### Maximum gap near the Fermi level and maximum atomic spin moment calculated for point defects in crystals that contain aluminium

Calculated values of maximum gap near the Fermi level and maximum atomic spin moment are given below for 13 point defects in crystals that contain aluminium. All were obtained with HSE06 using VASP. Prior to these calculations, all structures were relaxed using r2SCAN.

```
crystal      crystal structure                                     defect  max. gap near the Fermi level (eV)  max. spin moment of an atom (μB)
Al3SbAs2                 I-4m2               As vacancy, cell of 29 atoms                                0.38                             0.039
Al2AsP                   P-4m2               As vacancy, cell of 31 atoms                                0.57                             0.042
AlAgSiO4                   I-4                 Ga-doped, cell of 35 atoms                                3.43                             0.126
AlAgS2                   I-42d                 Pb-doped, cell of 32 atoms                                1.43                             0.132
GaAlN2                    P3m1                 Mg-doped, cell of 32 atoms                                3.71                             0.184
Al3B5N8                     Cm                 Ge-doped, cell of 32 atoms                                2.12                             0.192
ZnAlGaO4                  Imma                 Li-doped, cell of 28 atoms                                4.74                             0.194
Al2O3                     R-3c                 Hg-doped, cell of 70 atoms                                5.10                             0.204
AlN                   wurtzite                 Li-doped, cell of 72 atoms                                4.06                             0.453
AlGaB4N6                    Pm  B vacancy (site 3 of 4), cell of 23 atoms                                1.39                             0.534
Al2In2Sb3As               Pmm2                                     25% Ti                                0.71                             0.940
AlAs               zinc blende                 Ni-doped, cell of 32 atoms                                0.80                             1.436
Cr4AlCuSe8               F-43m           C interstitial, cell of 29 atoms                                0.74                             3.241
```

No clear relation between the maximum atomic spin moment and the maximum gap near the Fermi level is apparent in this table. Of all entries, the maximum gap near the Fermi level is largest for Hg-doped Al2O3 (5.10 eV) and smallest for the As vacancy in Al3SbAs2 (0.38 eV).